All values in this table were calculated with r2SCAN, using the unnamed plane-wave code. It covers the work function, band gap and mean nearest-neighbour distance of 9 films with (11-20) faces.

```
crystal         crystal structure    film  work function (eV)  band gap (eV)  mean nearest-neighbour distance (Å)
NbN(11-20)                WC type   5.8 Å                4.09          0.000                                 2.11
Mg2PtSn(11-20)           P6_3/mmc  11.5 Å                4.16          0.000                                 2.69
ZrNbN2(11-20)               P-6m2   4.6 Å                3.79          0.000                                 2.04
NiBi(11-20)             NiAs type   6.2 Å                4.41          0.000                                 2.62
HfMoN2(11-20)               P-6m2   8.9 Å                3.94          0.000                                 2.11
YTaC2(11-20)                 R-3m   8.1 Å                3.36          0.000                                 2.21
ThLuAl6(11-20)              P-6m2  12.6 Å                3.82          0.000                                 2.80
GeSn3C2(11-20)               P3m1   5.7 Å                4.36          0.000                                 2.09
TiNiSi4(11-20)               R-3m   9.1 Å                4.71          0.000                                 2.33
```

The mean nearest-neighbour distance was largest for ThLuAl6(11-20) (2.80 Å) and smallest for ZrNbN2(11-20) (2.04 Å). Across these crystals, the work function gave no useful indication of the mean nearest-neighbour distance. NiBi(11-20) (4.41 eV) and GeSn3C2(11-20) (4.36 eV) were nearly equal in work function. The mean nearest-neighbour distance, however, was 2.62 Å for NiBi(11-20) and 2.09 Å for GeSn3C2(11-20).